### Table of maximum atomic spin moment, change in volume per atom, distance to the site's neighbours and density of states near the Fermi level for point defects in crystals that contain iron

The 7 point defects in crystals that contain iron below are listed with their maximum atomic spin moment, change in volume per atom, distance to the site's neighbours and density of states near the Fermi level, computed by PBEsol in Quantum ESPRESSO 7.5.

```
crystal   crystal structure    defect  max. spin moment of an atom (μB)  change in volume (%)  mean distance to neighbours (Å)  DOS within 0.4 eV of the Fermi level (states/eV per atom)
GaFe3            Cu3Au type    25% Zn                               2.4                -0.287                           2.5413                                                      0.647
Fe7Co                 Im-3m  3.57% Zn                               2.5                 0.531                           2.4583                                                      0.771
FeNi3            Cu3Au type    25% Zn                               2.8                 0.377                           2.4891                                                      0.779
HfFe2           cubic Laves    25% Zr                               1.8                 0.404                           2.8951                                                      0.845
Fe5CuSe6              P-3m1   16.7% P                               1.3                -4.133                           2.3483                                                      0.855
Fe3Ge            Cu3Au type    25% Si                               2.1                -1.330                           2.5057                                                      0.913
InFe3C                Pm-3m    25% Al                               1.1                -2.011                           2.6186                                                      0.999
```

A larger maximum atomic spin moment mostly goes with a lower density of states near the Fermi level in these crystals. Counter to this, FeNi3 with 25% Zn combines a larger maximum atomic spin moment than GaFe3 with 25% Zn (2.8 μB against 2.4 μB) with a higher density of states near the Fermi level (0.779 states/eV per atom against 0.647 states/eV per atom). InFe3C with 25% Al has the highest density of states near the Fermi level in the table, 0.999 states/eV per atom. The lowest is that of GaFe3 with 25% Zn, 0.647 states/eV per atom.